### Table of formation energy and mean nearest-neighbour distance for crystals that contain selenium

Below are 9 crystals that contain selenium. We calculated their formation energy and mean nearest-neighbour distance with PBEsol, using SIESTA 5.4.2.

| crystal | structure | formation energy (eV/atom) | mean nearest-neighbour distance (Å) |
|---|---|---|---|
| ZrSeS | Cm | -1.58 | 2.5888 |
| GaTlSeO | Pmm2 | -0.89 | 2.2186 |
| SnPbSe2 | P4/mmm | -0.55 | 3.0369 |
| SrAu2Se4 | I4_1/a | -0.55 | 2.5951 |
| Sn5Se3S2 | R-3m | -0.52 | 2.9399 |
| Cd6Te2SeS3 | P3m1 | -0.48 | 2.5764 |
| InTlSeS | P4/mmm | -0.40 | 2.8993 |
| NiPdTeSe | P3m1 | -0.19 | 2.5929 |
| AgAsSe2 | P3m1 | 0.03 | 2.5164 |

Of all crystals in the table, AgAsSe2 has the highest formation energy (0.03 eV/atom). ZrSeS has the lowest formation energy (-1.58 eV/atom). Plot mean nearest-neighbour distance against formation energy for these crystals. The points show no clear pattern.

Keep in mind that some of these crystals exist only on paper. Calculations like these cannot tell whether all of them can be made.